Films that contain silicon: surface energy and density of states near the Fermi level

The table lists the surface energy and density of states near the Fermi level of 7 films that contain silicon, which we calculate with PBEsol in VASP.

```json
[
  {"crystal": "PtIrSi2(001)", "crystal structure": "P2_1/m", "film": "12.1 Å", "surface energy (J/m²)": 2.162, "DOS within 0.2 eV of the Fermi level (states/eV per atom)": 0.307},
  {"crystal": "Si7Pb(11-20)", "crystal structure": "R3m", "film": "9.9 Å", "surface energy (J/m²)": 1.155, "DOS within 0.2 eV of the Fermi level (states/eV per atom)": 0.272},
  {"crystal": "Ni2SiGe(100)", "crystal structure": "Pmn2_1", "film": "6.7 Å", "surface energy (J/m²)": 1.903, "DOS within 0.2 eV of the Fermi level (states/eV per atom)": 0.424},
  {"crystal": "VSi2(0001)", "crystal structure": "P6_222", "film": "10.6 Å", "surface energy (J/m²)": 2.423, "DOS within 0.2 eV of the Fermi level (states/eV per atom)": 0.890},
  {"crystal": "CoPtSi4(11-20)", "crystal structure": "R-3m", "film": "7.7 Å", "surface energy (J/m²)": 1.600, "DOS within 0.2 eV of the Fermi level (states/eV per atom)": 0.418},
  {"crystal": "NiPdSi2(010)", "crystal structure": "Pmc2_1", "film": "11.7 Å", "surface energy (J/m²)": 2.021, "DOS within 0.2 eV of the Fermi level (states/eV per atom)": 0.474},
  {"crystal": "NbPdSi(001)", "crystal structure": "Pnma", "film": "14.8 Å", "surface energy (J/m²)": 2.511, "DOS within 0.2 eV of the Fermi level (states/eV per atom)": 0.669}
]
```

The table places VSi2(0001) at the top in density of states near the Fermi level, with 0.890 states/eV per atom, and Si7Pb(11-20) at the bottom, with 0.272 states/eV per atom. Crystals with a higher density of states near the Fermi level mostly have a higher surface energy as well. An exception is Ni2SiGe(100), whose density of states near the Fermi level of 0.424 states/eV per atom is higher than that of PtIrSi2(001) (0.307 states/eV per atom), while its surface energy, 1.903 J/m², is lower than that of PtIrSi2(001), 2.162 J/m².